Mean nearest-neighbour distance, work function and surface energy of films with (100) faces that contain arsenic

Each of the 10 films with (100) faces that contain arsenic in the table was calculated with PBE using CP2K, and the columns give their mean nearest-neighbour distance, work function and surface energy.

| crystal | crystal structure | film | mean nearest-neighbour distance (Å) | work function (eV) | surface energy (J/m²) |
|---|---|---|---|---|---|
| CoPdAs(100) | Pnma | 13.0 Å | 2.395 | 4.760 | 1.3 |
| LaNi2As2(100) | P4/nmm | 6.4 Å | 2.513 | 3.812 | 1.0 |
| TaNbAsP(100) | Imm2 | 11.8 Å | 2.515 | 4.786 | 2.4 |
| NbAs(100) | I4_1md | 3.4 Å | 2.540 | 4.909 | 1.7 |
| TaAsP(100) | C2/m | 12.1 Å | 2.567 | 4.782 | 1.6 |
| RuAs2(100) | Pnnm | 5.5 Å | 2.388 | 4.600 | 1.9 |
| LaIr2As2(100) | P4/nmm | 4.3 Å | 2.547 | 3.614 | 0.8 |
| CaNi2As2(100) | I4/mmm | 8.2 Å | 2.460 | 3.910 | 0.9 |
| NiAs2(100) | Pnnm | 7.0 Å | 2.317 | 4.782 | 1.2 |
| AlNiPtAs(100) | Pmn2_1 | 7.4 Å | 2.393 | 4.770 | 1.2 |

Between the work function and the mean nearest-neighbour distance there is no clear relation in this table. Of the crystals listed, TaAsP(100) has the largest mean nearest-neighbour distance, 2.567 Å, and NiAs2(100) the smallest, 2.317 Å.